**Computed bulk modulus and density for crystals that contain boron**

Here we collect the bulk modulus and density of 17 crystals that contain boron. Every value was calculated with MACE-MPA-0, using MACE 0.3.16.

| crystal | structure | bulk modulus (GPa) | density (g/cm³) |
|---|---|---|---|
| Ta6WB7 | C2/m | 335 | 13.3 |
| Co2PdB | Pnma | 211 | 9.2 |
| Co21Ni2B6 | Fm-3m | 228 | 8.3 |
| Fe4NiPd3B8 | Cm | 192 | 8.0 |
| CoNi2B3 | Cmcm | 255 | 7.3 |
| Fe3NiB4 | Cm | 233 | 7.1 |
| CrNi2B3 | Amm2 | 237 | 6.9 |
| Sc3PbB | Pm-3m | 64 | 5.7 |
| AlB2Sb2As | P3m1 | 92 | 5.1 |
| Al2GaBSb4 | Pmm2 | 57 | 4.8 |
| In2BAsP2 | I-4m2 | 69 | 4.8 |
| B2SeC | I-42d | 202 | 4.6 |
| InBP2 | R3m | 72 | 4.3 |
| Sr3BAsO3 | P6_3/mmc | 58 | 4.2 |
| LuB3O6 | C2 | 88 | 4.0 |
| BPS3O | P1 | 41 | 2.4 |
| ScB3O6 | C2 | 91 | 2.4 |

If we split the table, the 4 crystals that contain oxygen come to a mean density of 3.2 g/cm³, against 6.9 g/cm³ for all others. As a rule of thumb, the density tends to be higher where the bulk modulus is higher. There are exceptions. Not every crystal fits, though. ScB3O6 has a higher bulk modulus than Al2GaBSb4 (91 GPa against 57 GPa), yet a lower density (2.4 g/cm³ against 4.8 g/cm³). Comparing B2SeC with Sc3PbB gives a further exception. Although B2SeC has the higher bulk modulus of the two (202 GPa versus 64 GPa), its density is lower: 4.6 g/cm³ for B2SeC and 5.7 g/cm³ for Sc3PbB.